## Point defects in crystals that contain oxygen and their calculated maximum atomic spin moment and maximum gap near the Fermi level

The table gives the maximum atomic spin moment and maximum gap near the Fermi level calculated for 11 point defects in crystals that contain oxygen. The calculations were performed with GPAW at the r2SCAN level. The structures used here were obtained from a preceding relaxation with PBEsol.

```
crystal,crystal structure,defect,max. spin moment of an atom (μB),max. gap near the Fermi level (eV)
FeOF,Pmn2_1,"F vacancy, cell of 23 atoms",3.95,1.12
NiWO4,P2/c,"Fe-doped, cell of 24 atoms",3.69,1.28
Sr2NiMoO6,I4/m,"Mo-on-Ni antisite, cell of 40 atoms",1.70,0.69
V2NiTe2O10,P-1,"O vacancy (next to 1 Te and 2 V), cell of 29 atoms",1.65,1.19
MgV2O6,C2/m,"P-doped, cell of 54 atoms",0.83,1.27
GeO2,P4_12_12,"F interstitial, cell of 25 atoms",0.43,2.55
BaTiO3,R3m,16.7% N,0.32,0.77
AlGaO3,R3m,"Ga vacancy (6-fold site), cell of 39 atoms",0.32,2.35
Sr2HfSnO6,C2/m,"Al-doped, cell of 40 atoms",0.10,4.97
RbYO2,R-3m,"Ca-doped, cell of 28 atoms",0.07,4.20
CaH12Br2O6,P321,"Br vacancy, cell of 41 atoms",0.02,3.69
```

On the whole, crystals with a larger maximum atomic spin moment are found to have a smaller maximum gap near the Fermi level. An exception is found for Fe-doped NiWO4 and BaTiO3 with 16.7% N. The maximum atomic spin moment of Fe-doped NiWO4 is larger (3.69 μB against 0.32 μB), yet its maximum gap near the Fermi level is larger (1.28 eV against 0.77 eV). The largest maximum gap near the Fermi level in the table is found for Al-doped Sr2HfSnO6 (4.97 eV), and the smallest for the Mo-on-Ni antisite in Sr2NiMoO6 (0.69 eV). The 3 crystals that contain nickel have a mean maximum gap near the Fermi level of 1.05 eV, compared with 2.62 eV for the others.